The table below lists the volume per atom and density of 12 crystals that contain strontium, calculated with PBE in VASP.

| crystal | volume per atom (Å³) | density (g/cm³) |
|---|---|---|
| SrW2 (P-3m1) | 22.95 | 10.98 |
| SrHf (CsCl type) | 31.84 | 6.94 |
| SrHfO (P-6m2) | 25.77 | 6.06 |
| SrZn2Tl2 (Cmmm) | 37.22 | 5.59 |
| Sr4AgRu (P6/mmm) | 30.68 | 5.05 |
| Sr3Hf (Fm-3m) | 40.39 | 4.54 |
| SrTaBe4 (P4/mmm) | 20.64 | 4.08 |
| SrYN (P4_2/mmc) | 26.20 | 4.03 |
| SrTi2O4 (F-43m) | 16.24 | 3.61 |
| SrAl3O2 (P6mm) | 19.73 | 2.81 |
| SrSc (P6_3/mmc) | 52.58 | 2.09 |
| NaSr2 (I4/mmm) | 62.72 | 1.75 |

In this table, volume per atom and density show no clear relation. To find a density, divide the mean atomic mass in u by the volume per atom in Å³, then multiply by 1.6605. The result is in g/cm³.

The largest volume per atom in the table belongs to NaSr2 (62.72 Å³), the smallest to SrTi2O4 (16.24 Å³). The 3 crystals that contain oxygen have a mean volume per atom of 20.58 Å³, the others one of 36.14 Å³.